This section reports calculated maximum atomic spin moment and maximum gap near the Fermi level for 16 point defects in crystals that contain oxygen. All values were obtained with r2SCAN as implemented in the unnamed plane-wave code. Prior to these calculations, all structures were relaxed with PBEsol.

```
crystal	crystal structure	defect	max. spin moment of an atom (μB)	max. gap near the Fermi level (eV)
Sc2Zn2GaInO8	Cm	Sc vacancy (site 2 of 2), cell of 27 atoms	0.38	2.061
ZnIn2O4	spinel	Zn vacancy, cell of 27 atoms	0.43	1.729
In2O3	Ia-3	N-doped, cell of 40 atoms	0.62	1.097
Na3VO4	I-42m	H interstitial, +2.4% biaxial strain in the (001) plane, cell of 33 atoms	0.59	2.988
Ba2ScNbO6	Fm-3m	Sr-doped, cell of 40 atoms	0.18	3.018
Ti2AlCuO6	R3	Al vacancy, cell of 39 atoms	0.59	1.438
Ba2TiSnO6	Amm2	As-doped, cell of 30 atoms	0.34	0.744
SiO2	C222_1	B-doped, cell of 36 atoms	0.21	5.819
SnO2	P4_2/mnm	Sn vacancy, cell of 23 atoms	0.57	0.899
MgTiGeO5	Amm2	Au-doped, cell of 48 atoms	0.43	1.472
SiGe3O8	C2	B-doped, cell of 48 atoms	0.24	3.823
ZnGeO3	R-3	F interstitial, cell of 41 atoms	0.25	2.743
ZnSe2O5	Pbcn	Se vacancy, cell of 31 atoms	1.08	2.404
BaZrO3	P6_3/mmc	N-doped, cell of 30 atoms	0.65	1.408
Al2GaInO6	Cm	Zn-doped, cell of 30 atoms	0.18	3.191
Si2GeO6	C2	Ga-doped, cell of 36 atoms	0.13	5.184
```

No crystal in the table exceeds the maximum atomic spin moment of the Se vacancy in ZnSe2O5, which is 1.08 μB, and none falls below that of Ga-doped Si2GeO6, which is 0.13 μB. As a rule, the crystals whose maximum gap near the Fermi level is larger are those whose maximum atomic spin moment is smaller. The tendency is not without exceptions. One departure from the trend concerns the Se vacancy in ZnSe2O5 and As-doped Ba2TiSnO6. With a maximum gap near the Fermi level of 2.404 eV, the Se vacancy in ZnSe2O5 lies above As-doped Ba2TiSnO6 at 0.744 eV, but its maximum atomic spin moment, 1.08 μB, is larger than that of As-doped Ba2TiSnO6, 0.34 μB. The 3 crystals that contain silicon have a mean maximum atomic spin moment of 0.19 μB, compared with 0.48 μB for the remaining ones. Although the maximum gap near the Fermi level is almost identical for the H interstitial in Na3VO4 (2.988 eV) and Sr-doped Ba2ScNbO6 (3.018 eV), the maximum atomic spin moment is 0.59 μB for the former and 0.18 μB for the latter.